The table below lists the refractive index and birefringence of 6 crystals that contain strontium, calculated with EV93 in VASP 6.6.1. Structural relaxation was carried out separately, with r2SCAN, prior to these calculations. The mean atomic mass follows from the formula alone and is not computed.

```
crystal	mean atomic mass (u)	long-wavelength refractive index	birefringence, extraordinary less ordinary index
SrCa3Nb2O9 (P-3m1)	35.84	2.0	-0.1785
Sr2Li2SeSF2 (P4mm)	42.27	1.9	-0.1111
BaSrCa2Nb2O9 (P-3m1)	42.33	2.0	-0.1930
Ba2SrCaNb2O9 (P-3m1)	48.81	2.1	-0.1107
Ba3SrNb2O9 (P-3m1)	55.29	2.1	-0.0988
Sr3Ta2O8 (R-3m)	57.90	1.8	0.0420
```

Crystals with a higher birefringence tend to have a higher mean atomic mass as well. An exception: SrCa3Nb2O9 has a higher birefringence than BaSrCa2Nb2O9 (-0.1785 and -0.1930), but the mean atomic mass of SrCa3Nb2O9, 35.84 u, is lower than that of BaSrCa2Nb2O9, 42.33 u. The highest birefringence in the table belongs to Sr3Ta2O8, with 0.0420. The lowest belongs to BaSrCa2Nb2O9, with -0.1930. Of the crystals in the table, 3 contain calcium. Their mean birefringence is -0.1607, against -0.0560 for the others.